For this exercise we took 15 crystals of four elements and calculated their density, mean nearest-neighbour distance and density of states near the Fermi level with PBE, using VASP 6.6.1. The results are in the table.

```
crystal     structure  density (g/cm³)  mean nearest-neighbour distance (Å)  DOS within 0.2 eV of the Fermi level (states/eV per atom)
AlGa2AsN4       P-42m             4.95                               1.9669                                                       0.11
Mn2NiAuBi2        R3m            10.12                               2.6615                                                       0.24
Si2Ge3Sn2C       Amm2             4.87                               2.2807                                                       0.27
Sc2TaBiN4       P-6m2             9.00                               2.2620                                                       0.28
Hf4AlGeC2       P-6m2            10.64                               2.4379                                                       0.37
CaSc2NbO6         R32             4.16                               2.0002                                                       0.43
Ga3InSb3N         R3m             5.64                               2.3318                                                       0.43
LaTi2BiO6         R32             7.20                               2.1043                                                       0.45
VMnB2S6           R-3             3.13                               1.9449                                                       0.45
TiMoHN            R3m             7.03                               2.0922                                                       0.47
TaCrAlC        P6_3mc             8.76                               2.2038                                                       0.57
ZnNiCuPt         Pmm2            12.10                               2.5966                                                       0.62
La2Au2SnAs      P-6m2             9.35                               2.9128                                                       0.78
TiNbAl2Pt4     P4/mmm            13.02                               2.7433                                                       0.85
TiAlWMo         F-43m             9.35                               2.7348                                                       1.07
```

- Next we compared the mean nearest-neighbour distance with the density. Crystals with a larger mean nearest-neighbour distance mostly had a higher density as well, though not in every case.
- The trend did not hold for every pair. La2Au2SnAs had the larger mean nearest-neighbour distance (2.9128 Å against 2.5966 Å), yet its density (9.35 g/cm³) was lower than that of ZnNiCuPt (12.10 g/cm³).
- We found a further exception when we compared Si2Ge3Sn2C with LaTi2BiO6. The mean nearest-neighbour distance of Si2Ge3Sn2C was larger, at 2.2807 Å against 2.1043 Å, while its density was lower, at 4.87 g/cm³ against 7.20 g/cm³.
- Looking down the mean nearest-neighbour distance column, we found the largest value for La2Au2SnAs (2.9128 Å) and the smallest for VMnB2S6 (1.9449 Å).
- Si2Ge3Sn2C and Sc2TaBiN4 had nearly the same mean nearest-neighbour distance (2.2807 Å and 2.2620 Å), but their density differed clearly: 4.87 g/cm³ against 9.00 g/cm³.